For 10 films with (10-10) faces, we calculated the band gap and ionisation energy with PBEsol, using Quantum ESPRESSO. The results are collected in the table below.

| crystal | crystal structure | film | band gap (eV) | ionisation energy (eV) |
|---|---|---|---|---|
| K2GeF6(10-10) | P-3m1 | 4.9 Å | 5.88 | 7.10 |
| BaCl2(10-10) | P-62m | 6.9 Å | 5.22 | 7.53 |
| AlN(10-10) | wurtzite | 8.1 Å | 2.58 | 5.71 |
| K2Ge2Pb2O7(10-10) | P-3 | 15.0 Å | 2.51 | 4.81 |
| MgZn5O6(10-10) | P31m | 4.9 Å | 1.94 | 6.21 |
| Mg4CdO5(10-10) | – | 14 Å, Cd at the surface | 1.51 | 5.51 |
| MgZnO2(10-10) | R-3m | 3.5 Å | 1.48 | 5.49 |
| Pb3SeS2(10-10) | P-3m1 | 3.7 Å | 0.73 | 4.36 |
| InN(10-10) | wurtzite | 9.2 Å | 0.33 | 5.19 |
| Na3Bi(10-10) | P6_3/mmc | 4.7 Å | 0.22 | 2.76 |

As a rule, though not a strict one, the ionisation energy increases along with the band gap. One departure concerns K2Ge2Pb2O7(10-10) and Mg4CdO5(10-10). With 2.51 eV, K2Ge2Pb2O7(10-10) has a larger band gap than Mg4CdO5(10-10) with 1.51 eV, but its ionisation energy is lower: 4.81 eV compared with 5.51 eV.